Calculated values of band gaps are reported here for 8 crystals of space group C2/m. They were obtained with the unnamed plane-wave code at the HSE06 level. The structures employed here were taken from earlier relaxations performed with r2SCAN+rVV10. The mean atomic mass listed in the table is not a calculated quantity but follows directly from the chemical formula.

| crystal | mean atomic mass (u) | band gap (eV) |
|---|---|---|
| HfPtS4 | 84 | 1.37 |
| ZrPtS4 | 69 | 1.31 |
| TiPtS4 | 62 | 1.12 |
| GePb3Se4 | 126 | 0.39 |
| SnPb3Se4 | 132 | 0.34 |
| TaPt2S6 | 85 | 0.00 |
| Ti2TaS6 | 52 | 0.00 |
| PtMoS4 | 70 | 0.00 |

The band gap rises steadily on going down the group in the series TiPtS4 1.12 eV, ZrPtS4 1.31 eV, HfPtS4 1.37 eV. For the crystals considered here, knowing the mean atomic mass gives little indication of the band gap. HfPtS4 (84 u) and TaPt2S6 (85 u) differ little in mean atomic mass. Their band gaps, 1.37 eV and 0.00 eV, are however clearly distinct.